# Computed band gap, mean nearest-neighbour distance, effective electron mass and density across crystals that contain lead

Listed below are the band gap, mean nearest-neighbour distance, effective electron mass and density of 12 crystals that contain lead. The numbers come from calculations with r2SCAN as the method and VASP 6.6.1 as the code.

\begin{tabular}{lrrrrr}
\hline
crystal & structure & band gap (eV) & mean nearest-neighbour distance (Å) & electron mass (mₑ) & density (g/cm³) \\
\hline
ZrGe5Pb4 & I-4 & 0.361 & 2.71 & 0.410 & 6.8 \\
Pb4Te2SeS & Pm & 0.385 & 2.93 & 0.443 & 7.4 \\
HgPbSe2 & P3m1 & 0.641 & 2.75 & 0.149 & 6.8 \\
MgPb2Se2S & P3m1 & 0.649 & 2.88 & 0.270 & 6.8 \\
Zr2HfPb3S9 & Cmmm & 0.995 & 2.57 & 0.329 & 5.6 \\
CdPbSe2 & P-4m2 & 1.063 & 2.75 & 0.314 & 5.8 \\
CdPbSeS & Pmm2 & 1.155 & 2.67 & 0.449 & 5.6 \\
K4PbTe3 & I4/mcm & 1.383 & 3.29 & 0.153 & 4.2 \\
NiWPb2O6 & Fm-3m & 2.468 & 2.12 & 2.188 & 10.0 \\
BaZr2PbO6 & Cmcm & 3.483 & 2.22 & 0.656 & 7.1 \\
Zr2SnPb3O9 & Cm & 3.502 & 2.12 & 0.376 & 8.2 \\
BaWMoPbO8 & I-4 & 3.851 & 1.94 & 2.013 & 6.5 \\
\hline
\end{tabular}

No crystal here exceeds NiWPb2O6 in effective electron mass, which reaches 2.188 mₑ, and none falls below HgPbSe2, which comes to 0.149 mₑ. In most pairs of crystals, the one with the larger mean nearest-neighbour distance has the smaller effective electron mass. The tendency does not hold for Pb4Te2SeS compared with Zr2HfPb3S9. With 2.93 Å its mean nearest-neighbour distance is larger than the 2.57 Å of Zr2HfPb3S9, while its effective electron mass of 0.443 mₑ is larger than 0.329 mₑ. Splitting the table into the 4 crystals that contain oxygen and the rest gives mean effective electron mass values of 1.308 mₑ and 0.315 mₑ.